The density and mean nearest-neighbour distance shown in the table for 8 crystals of space group Pmm2 are not measured but computed, using r2SCAN as implemented in GPAW 26.7.0. While the other values are calculated, the mean atomic mass simply follows from the chemical formula of each crystal.

| crystal | density (g/cm³) | mean nearest-neighbour distance (Å) | mean atomic mass (u) |
|---|---|---|---|
| Ta2NbVC4 | 10.742 | 2.1789 | 69.22 |
| TaNbP2 | 8.746 | 2.5390 | 83.95 |
| GaTlAsP | 6.296 | 2.4789 | 95.00 |
| SnGeSiC | 5.318 | 2.1138 | 57.86 |
| In12CuAg2Au | 7.929 | 2.7817 | 115.88 |
| Ta2Nb2TeC2S | 10.214 | 2.3908 | 91.42 |
| InTlAsP | 6.314 | 2.6026 | 106.27 |
| AlTlAsP | 5.616 | 2.4712 | 84.31 |

For this set of crystals, the mean nearest-neighbour distance and the density vary largely independently of one another. The density ranges from 5.318 g/cm³ for SnGeSiC up to 10.742 g/cm³ for Ta2NbVC4, so these two crystals mark the lowest and the highest density in the table.